Ionisation energy, mean nearest-neighbour distance and band gap of films that contain oxygen

The ionisation energy, mean nearest-neighbour distance and band gap given below for 9 films that contain oxygen come from calculations with LDA in GPAW 26.7.0.

| crystal | crystal structure | film | ionisation energy (eV) | mean nearest-neighbour distance (Å) | band gap (eV) |
|---|---|---|---|---|---|
| NaCNO(11-20) | R3m | 5.2 Å | 6.2 | 1.458 | 4.4 |
| YTaO4(010) | P2/c | 10.7 Å | 7.9 | 1.937 | 4.2 |
| SiO2(110) | I-4 | 6.2 Å | 8.2 | 1.584 | 3.5 |
| MgSiO3(001) | Pnma | 4.8 Å | 6.3 | 1.764 | 3.4 |
| Ba2SnO4(001) | I4/mmm | 19.8 Å | 4.1 | 2.221 | 2.7 |
| MgGeO3(11-20) | R-3 | 4.9 Å | 7.2 | 1.856 | 2.7 |
| GeO2(101) | – | 7 Å, O at the surface | 7.8 | 1.836 | 1.1 |
| Ge3S2O4(101) | – | 7 Å, S at the surface | 6.4 | 1.942 | 1.0 |
| Ge3Se2O4(101) | – | 7 Å, Se at the surface | 5.4 | 1.969 | 0.6 |

At one end of the range sits NaCNO(11-20), whose band gap is 4.4 eV, and at the other end sits Ge3Se2O4(101), with 0.6 eV. As a rule, though not in every case, the crystals with a larger mean nearest-neighbour distance are those with a smaller band gap. YTaO4(010) and MgSiO3(001) go against this tendency: with a mean nearest-neighbour distance of 1.937 Å, YTaO4(010) exceeds MgSiO3(001) (1.764 Å) in this respect, yet its band gap, 4.2 eV, is larger than that of MgSiO3(001), 3.4 eV. Taken as a group, the 4 crystals that contain germanium average 1.4 eV in band gap, against 3.6 eV for all other entries.